## Notes on mean nearest-neighbour distance, surface energy and minimum direct gap in films with (11-20) faces

For each of 7 films with (11-20) faces, the mean nearest-neighbour distance, surface energy and minimum direct gap were calculated with PBEsol, using GPAW, and are entered in the table.

```
crystal           crystal structure    film  mean nearest-neighbour distance (Å)  surface energy (J/m²)  minimum direct gap (eV)
HgCdTe2(11-20)                 P3m1  11.5 Å                                2.770                  0.198                      1.0
Zn4Te2SeS(11-20)               P3m1   4.1 Å                                2.389                  0.247                      2.8
CsLiS(11-20)               P6_3/mmc   8.5 Å                                2.621                  0.342                      2.1
Ge2SnS3(11-20)                 P3m1   5.8 Å                                2.405                  0.417                      0.7
AlIn2AsP2(11-20)               P3m1   8.2 Å                                2.455                  0.652                      1.4
SiGePbC(11-20)                 P3m1   3.8 Å                                2.022                  0.752                      0.8
AlB2Sb2As(11-20)               P3m1   3.8 Å                                2.159                  0.810                      1.2
```

Most crystals with a higher surface energy have a smaller mean nearest-neighbour distance, but the trend is not strict. The trend fails for AlIn2AsP2(11-20) and Zn4Te2SeS(11-20). Although the surface energy of AlIn2AsP2(11-20) is higher (0.652 J/m², against 0.247 J/m²), its mean nearest-neighbour distance is larger, at 2.455 Å against 2.389 Å.